Point defects in crystals that contain zinc and their calculated distance to the site's neighbours and substitution energy

Calculations with r2SCAN+D3(BJ)-ATM in the unnamed code supply the distance to the site's neighbours and substitution energy of 12 point defects in crystals that contain zinc, and these values make up the table below.

| crystal | crystal structure | defect | mean distance to neighbours (Å) | substitution energy (eV) |
|---|---|---|---|---|
| Zn2PN3 | Cmc2_1 | As-doped, cell of 36 atoms | 1.789 | 2.835 |
| ZnCuO2 | P3m1 | N-doped, cell of 36 atoms | 1.905 | 4.024 |
| ZnGeO3 | Pnma | Ga-doped, cell of 40 atoms | 1.966 | 1.298 |
| Zn3Ga2Se6 | R3 | B-doped, cell of 33 atoms | 2.126 | 3.402 |
| Ca3Zn2Cu2P4 | P-3m1 | Ge-doped, cell of 33 atoms | 2.369 | 1.540 |
| ZnS | zinc blende | Pt-doped, cell of 32 atoms | 2.376 | 3.450 |
| ZnCu2SiSe4 | I-4 | Al-doped, cell of 32 atoms | 2.414 | 1.122 |
| Cu2ZnSnSe4 | I-4 | Nb-doped, cell of 40 atoms | 2.488 | 1.365 |
| Zn5Cd2Se2S5 | R3m | Cl-doped, cell of 42 atoms | 2.650 | 1.177 |
| ZnGeSb2 | I-42d | Te-doped, cell of 32 atoms | 2.722 | 0.299 |
| Mg2Zn2Hg3Te7 | Cm | Ga-doped, cell of 28 atoms | 2.740 | 1.039 |
| Zn5Te4Se | R3m | Hg-doped, cell of 40 atoms | 2.768 | 0.920 |

In most cases, the crystals whose distance to the site's neighbours is larger are those whose substitution energy is lower. The tendency does not hold in every case. Compare Pt-doped ZnS and Ga-doped ZnGeO3: the former has the larger distance to the site's neighbours (2.376 Å against 1.966 Å), but its substitution energy is higher (3.450 eV against 1.298 eV).

Although the distance to the site's neighbours of Ge-doped Ca3Zn2Cu2P4, 2.369 Å, is close to that of Pt-doped ZnS, 2.376 Å, their substitution energies differ clearly: 1.540 eV against 3.450 eV. Among these crystals, Hg-doped Zn5Te4Se has the largest distance to the site's neighbours and As-doped Zn2PN3 the smallest.